Crystals that contain nickel: formation energy and density of states near the Fermi level

The table lists formation energy and density of states near the Fermi level for 12 crystals that contain nickel, calculated with TPSS in VASP.

```
crystal       structure  formation energy (eV/atom)  DOS within 0.2 eV of the Fermi level (states/eV per atom)
NiMo3        Cu3Au type                       0.115                                                      0.824
CoNiIrW            Pmmm                      -0.094                                                      0.758
TiCoNiIr           Pmmm                      -0.505                                                      0.752
Mn2CoNi          P4/mmm                      -0.064                                                      0.708
FeNiSb            P-62m                       0.113                                                      0.704
Ni2SeS             R-3m                      -0.151                                                      0.646
Ni4CuSn5           P4/m                       0.001                                                      0.556
NbCoNiIr           Pmmm                      -0.327                                                      0.506
TiNi3        Cu3Au type                      -0.473                                                      0.499
Ni5Si3             Cmmm                      -0.540                                                      0.442
NiPd3Si2Ge2          Pm                      -0.443                                                      0.274
Al4NiPt3             R3                      -0.922                                                      0.198
```

In general, where the formation energy is higher, the density of states near the Fermi level is higher too. Compare Ni4CuSn5 (formation energy 0.001 eV/atom, density of states near the Fermi level 0.556 states/eV per atom) with TiCoNiIr (formation energy -0.505 eV/atom, density of states near the Fermi level 0.752 states/eV per atom). Here the crystal with the higher formation energy has the lower density of states near the Fermi level.